## Crystals of two elements: mean nearest-neighbour distance and formation energy

The table below lists mean nearest-neighbour distance and formation energy for 12 crystals of two elements. All values are calculated, using optB88-vdW in Quantum ESPRESSO.

```json
[
  {"crystal": "WN (rock salt)", "mean nearest-neighbour distance (Å)": 2.18, "formation energy (eV/atom)": 0.116},
  {"crystal": "ZnAu3 (Cmmm)", "mean nearest-neighbour distance (Å)": 2.84, "formation energy (eV/atom)": -0.097},
  {"crystal": "AgAu3 (Cmmm)", "mean nearest-neighbour distance (Å)": 2.93, "formation energy (eV/atom)": -0.040},
  {"crystal": "WN (wurtzite)", "mean nearest-neighbour distance (Å)": 2.00, "formation energy (eV/atom)": -0.289},
  {"crystal": "CuAu3 (Cmmm)", "mean nearest-neighbour distance (Å)": 2.83, "formation energy (eV/atom)": 0.013},
  {"crystal": "ScAg (CsCl type)", "mean nearest-neighbour distance (Å)": 2.96, "formation energy (eV/atom)": -0.321},
  {"crystal": "CdAg (CsCl type)", "mean nearest-neighbour distance (Å)": 2.92, "formation energy (eV/atom)": -0.054},
  {"crystal": "MgAg (CsCl type)", "mean nearest-neighbour distance (Å)": 2.87, "formation energy (eV/atom)": -0.271},
  {"crystal": "MoAs (NiAs type)", "mean nearest-neighbour distance (Å)": 2.56, "formation energy (eV/atom)": -0.192},
  {"crystal": "WN (WC type)", "mean nearest-neighbour distance (Å)": 2.21, "formation energy (eV/atom)": -0.290},
  {"crystal": "MoN (NiAs type)", "mean nearest-neighbour distance (Å)": 2.18, "formation energy (eV/atom)": -0.605},
  {"crystal": "WN (NiAs type)", "mean nearest-neighbour distance (Å)": 2.20, "formation energy (eV/atom)": -0.390}
]
```

Of all these crystals, WN (rock salt) has the highest formation energy and MoN the lowest. The values are 0.116 eV/atom and -0.605 eV/atom. There is no clear trend between formation energy and mean nearest-neighbour distance in these crystals. Group the crystals by whether they contain gold. The 3 that do have a mean formation energy of -0.041 eV/atom. The others come to -0.255 eV/atom.